Values of mean nearest-neighbour distance, density and Fermi velocity for 9 crystals of two elements follow. They were calculated with PBEsol+D3 in GPAW.

<table>
<tr><th>crystal</th><th>mean nearest-neighbour distance (Å)</th><th>density (g/cm³)</th><th>mean Fermi velocity (×10⁵ m/s)</th></tr>
<tr><td>CuO (P4_2/mmc)</td><td>1.9303</td><td>6.20</td><td>3.04</td></tr>
<tr><td>CuS (P4_2/mmc)</td><td>2.2527</td><td>4.66</td><td>6.64</td></tr>
<tr><td>AlP (rock salt)</td><td>2.5073</td><td>3.05</td><td>6.68</td></tr>
<tr><td>InP (rock salt)</td><td>2.7076</td><td>6.10</td><td>7.64</td></tr>
<tr><td>CuSe (P4_2/mmc)</td><td>2.3685</td><td>5.97</td><td>7.91</td></tr>
<tr><td>GaP (rock salt)</td><td>2.5425</td><td>5.09</td><td>8.30</td></tr>
<tr><td>AlSb (NiAs type)</td><td>2.8298</td><td>5.46</td><td>8.46</td></tr>
<tr><td>GaS (rock salt)</td><td>2.5758</td><td>4.94</td><td>9.19</td></tr>
<tr><td>InTe (rock salt)</td><td>3.0534</td><td>7.07</td><td>10.70</td></tr>
</table>

On the whole, the Fermi velocity is higher where the mean nearest-neighbour distance is larger. The trend does not hold for InP and GaP. InP has the larger mean nearest-neighbour distance, 2.7076 Å against 2.5425 Å, but its Fermi velocity is lower, 7.64 ×10⁵ m/s against 8.30 ×10⁵ m/s. The mean Fermi velocity is 5.86 ×10⁵ m/s among the 3 crystals that contain copper and 8.49 ×10⁵ m/s among the others.